Calculations with BLYP in SIESTA supply the minimum direct gap, electron affinity and ionisation energy of 8 films that contain gallium, and the table collects the results. It should be kept in mind that the geometries come from a prior relaxation with PBEsol.

\begin{tabular}{lrrrrr}
\hline
crystal & crystal structure & film & minimum direct gap (eV) & electron affinity (eV) & ionisation energy (eV) \\
\hline
GaCuO2(100) & Pna2\_1 & 10.7 Å & 0.404 & 4.613 & 4.89 \\
NbGaO4(100) & I-4m2 & 5.7 Å & 1.892 & 4.356 & 6.23 \\
Ga2O3(0001) & R-3c & 9.0 Å & 2.943 & 3.807 & 6.68 \\
GaAlAs2(11-20) & R3m & 12.0 Å & 1.329 & 3.676 & 4.82 \\
Ga3SbAsP(11-20) & P3m1 & 8.1 Å & 1.294 & 3.492 & 4.47 \\
GaInAs2(11-20) & P3m1 & 4.1 Å & 1.771 & 3.289 & 5.06 \\
Ga3SbAs2(010) & Cc & 3.6 Å & 1.797 & 3.175 & 4.71 \\
AlGaO3(0001) & R-3 & 17.7 Å & 3.896 & 2.568 & 6.46 \\
\hline
\end{tabular}

The two ends of the table in minimum direct gap are AlGaO3(0001), with 3.896 eV, and GaCuO2(100), with 0.404 eV, the former having the largest minimum direct gap and the latter the smallest minimum direct gap. A general trend links the two properties, in that a larger minimum direct gap usually comes with a higher ionisation energy. Compare Ga3SbAs2(010) with GaCuO2(100): Ga3SbAs2(010) has the larger minimum direct gap, 1.797 eV against 0.404 eV, while its ionisation energy of 4.71 eV is lower than the 4.89 eV of GaCuO2(100).